For this table we took 17 crystals that contain antimony and ran PBEsol0 calculations in VASP 6.6.1 to get their band gaps. The geometries came from an earlier relaxation with PBE. The mean atomic mass in the table was not a calculated result. It followed directly from the formula.

| crystal | mean atomic mass (u) | band gap (eV) |
|---|---|---|
| PbBiSbO6 (P312) | 70.44 | 2.5 |
| Al2Sb4As3P3 (P3m1) | 71.56 | 1.0 |
| Al4SbP3 (Pmm2) | 40.33 | 1.9 |
| Al3GaIn2Sb6 (P3m1) | 92.57 | 1.1 |
| PbSbAsO6 (P312) | 55.54 | 3.8 |
| AlGa3Sb2As2 (P3m1) | 78.69 | 0.4 |
| GaSb (zinc blende) | 95.74 | 1.1 |
| In3SbP2 (I-4m2) | 88.03 | 1.0 |
| Al4Ga2Sb4AsP (P3m1) | 70.03 | 1.4 |
| Al3Ga3Sb3As2P (P31c) | 69.68 | 1.5 |
| Al3Ga3Sb3As2P (P31m) | 69.68 | 1.5 |
| Al4SbAs3 (Pmm2) | 56.81 | 2.2 |
| In6SbAs2P3 (P31m) | 87.79 | 1.0 |
| Al4SbAsP2 (Pmm2) | 45.82 | 1.9 |
| Al4B2Sb4AsP (P3m1) | 60.21 | 1.2 |
| PbSbPO6 (P312) | 50.66 | 4.5 |
| Ga5Sb2As2P (Cm) | 77.30 | 1.3 |

For band gap, the range ran from 0.4 eV for AlGa3Sb2As2 up to 4.5 eV for PbSbPO6. There was a rough trend the other way round: a larger band gap tended to come with a lower mean atomic mass. PbBiSbO6 and Al4B2Sb4AsP were among the cases that broke the trend. With 2.5 eV, PbBiSbO6 had a band gap that was larger than the 1.2 eV of Al4B2Sb4AsP, and still its mean atomic mass of 70.44 u was higher than the 60.21 u of Al4B2Sb4AsP. Averaged over the 3 crystals that contain lead, the band gap came to 3.6 eV, and over the rest to 1.3 eV.